# Calculated change in volume per atom and distance to the site's neighbours of arsenic-doped crystals

Below are change in volume per atom and distance to the site's neighbours for 10 arsenic-doped crystals. These are calculated values, obtained with PBEsol in the unnamed plane-wave code.

\begin{tabular}{lrrrr}
\hline
crystal & crystal structure & defect & change in volume (\%) & mean distance to neighbours (Å) \\
\hline
Cd5Te2SeS2 & R3m & As-doped, cell of 30 atoms & -1.8 & 2.56 \\
ZnCd5Hg2Se8 & Cm & As-doped, cell of 32 atoms & -0.3 & 2.56 \\
InAgSe2 & I-42d & As-doped, cell of 40 atoms & -0.3 & 2.55 \\
SiGe3 & P3m1 & As-doped, cell of 48 atoms & 0.3 & 2.50 \\
ThS2 & Pnma & As-doped, cell of 24 atoms & 0.7 & 3.17 \\
CuInS2 & P-4m2 & As-doped, cell of 32 atoms & 0.8 & 2.44 \\
Pd3P & Pnma & As-doped, cell of 32 atoms & 0.9 & 2.48 \\
SrPdP & P6\_3/mmc & As-doped, cell of 24 atoms & 1.0 & 2.46 \\
KPH2O4 & Fdd2 & As-doped, cell of 32 atoms & 2.1 & 1.70 \\
Sc3InN2 & P6\_3/mmc & As-doped, cell of 36 atoms & 3.6 & 2.50 \\
\hline
\end{tabular}

For As-doped Sc3InN2 the change in volume per atom is 3.6 %, the largest value here. For As-doped Cd5Te2SeS2 it is -1.8 %, the smallest value. The distance to the site's neighbours and the change in volume per atom tend to move in opposite directions in this table. An exception: As-doped Sc3InN2 has a larger distance to the site's neighbours than As-doped CuInS2 (2.50 Å against 2.44 Å), yet its change in volume per atom of 3.6 % is larger than the 0.8 % of As-doped CuInS2. With 2.46 Å and 2.50 Å, the distances to the site's neighbours of As-doped SrPdP and As-doped Sc3InN2 nearly match. Their changes in volume per atom, 1.0 % and 3.6 %, do not. Mean change in volume per atom: -0.8 % for the 3 crystals that contain selenium, 1.3 % for the rest.